# Crystals of space group R3m and their calculated density, minimum direct gap and volume per atom

This entry collects the density, minimum direct gap and volume per atom of 14 crystals of space group R3m. The values are results of PBE+D3(BJ) calculations performed with GPAW.

\begin{tabular}{lrrr}
\hline
crystal & density (g/cm³) & minimum direct gap (eV) & volume per atom (Å³) \\
\hline
W4SeS7 & 8.13 & 1.6 & 17.7 \\
InBiSe3 & 7.03 & 0.8 & 26.5 \\
Mo4Se7S & 6.93 & 1.3 & 19.3 \\
YBiTe3 & 6.86 & 0.9 & 33.0 \\
ZnPbSe2 & 6.36 & 0.7 & 28.1 \\
MoSeS & 6.27 & 1.7 & 18.3 \\
SbAsTeSe2 & 6.26 & 0.3 & 25.6 \\
ZnHgS2 & 6.09 & 0.5 & 22.5 \\
ScInTeSe2 & 5.67 & 1.3 & 26.1 \\
Zn2TeSe & 5.54 & 0.6 & 25.3 \\
Zn2PI & 4.77 & 0.9 & 25.1 \\
Ga2AsP & 4.65 & 0.9 & 21.9 \\
Be2PI & 3.68 & 2.4 & 19.8 \\
CaMgPBr & 3.06 & 2.1 & 23.8 \\
\hline
\end{tabular}

Of the crystals in the table, W4SeS7 has the highest density, at 8.13 g/cm³, and CaMgPBr the lowest, at 3.06 g/cm³. Comparison of the density with the minimum direct gap reveals no consistent tendency in either direction. MoSeS and SbAsTeSe2 have nearly the same density (6.27 g/cm³ and 6.26 g/cm³) but clearly different values of minimum direct gap (1.7 eV and 0.3 eV). Averaged over the 4 crystals that contain phosphorus, the density amounts to 4.04 g/cm³. For the others, the average is 6.51 g/cm³.

Some of these crystals exist only on paper, and calculations of this type do not indicate whether all of them can be produced.